We consider 9 crystals that contain oxygen. For each of them, density and effective electron mass were calculated with r2SCAN, using VASP.

| crystal | structure | density (g/cm³) | electron mass (mₑ) |
|---|---|---|---|
| In2O3 | R-3 | 6.814 | 0.21 |
| In2SiGeO7 | C2/m | 5.343 | 0.32 |
| NaSb3H2O9 | P-1 | 4.544 | 0.43 |
| Sr3Nb2O8 | R-3m | 4.686 | 0.45 |
| NaAgO | P-42m | 4.282 | 0.46 |
| Sr2Hf2TeO5 | I422 | 7.366 | 0.64 |
| AgTcO4 | I4_1/a | 5.549 | 1.15 |
| ZrHfNbVO8 | I-4 | 6.971 | 1.43 |
| MgTi2ZnO6 | C2/c | 3.808 | 2.51 |

Does the effective electron mass follow the density? For these crystals, no clear pattern emerges. For MgTi2ZnO6 the effective electron mass is 2.51 mₑ, the largest value in the table. For In2O3 it is 0.21 mₑ, the smallest value.